### Mean nearest-neighbour distance, bulk modulus, formation energy and longitudinal speed of sound of crystals of space group C222

Values of mean nearest-neighbour distance, bulk modulus, formation energy and longitudinal speed of sound are given for 10 crystals of space group C222. All were obtained from PET-OMAD-S calculations performed with UPET.

| crystal | mean nearest-neighbour distance (Å) | bulk modulus (GPa) | formation energy (eV/atom) | longitudinal speed of sound (km/s) |
|---|---|---|---|---|
| HfTa2Si6 | 2.5807 | 164.0 | −0.5831 | 6.0 |
| AlGa2In3P6 | 2.4175 | 71.6 | −0.3118 | 5.3 |
| YNb2V4Sn6 | 2.8138 | 123.3 | −0.3048 | 5.3 |
| In6SbAsP4 | 2.5843 | 57.5 | −0.1591 | 4.2 |
| Nb8CN5 | 2.1519 | 265.0 | −1.1002 | 7.3 |
| HfV2Si6 | 2.5009 | 160.2 | −0.5398 | 7.2 |
| Sr3CaSi8 | 2.5856 | 57.2 | −0.4246 | 5.7 |
| AlGa2In2N5 | 1.9900 | 161.0 | −0.4982 | 6.5 |
| ZrTiV2Si8 | 2.5109 | 148.2 | −0.5706 | 7.9 |
| HfNb2Si6 | 2.5862 | 153.1 | −0.6340 | 6.7 |

ZrTiV2Si8 has the highest longitudinal speed of sound in the table, 7.9 km/s. The lowest value, 4.2 km/s, belongs to In6SbAsP4. The longitudinal speed of sound tends to fall as the formation energy rises across the table. Although HfV2Si6 has a higher formation energy than HfTa2Si6 (−0.5398 eV/atom and −0.5831 eV/atom), its longitudinal speed of sound of 7.2 km/s is higher than the 6.0 km/s of HfTa2Si6. The 3 crystals in the table that contain indium differ in mean longitudinal speed of sound from the others: 5.3 km/s compared with 6.6 km/s.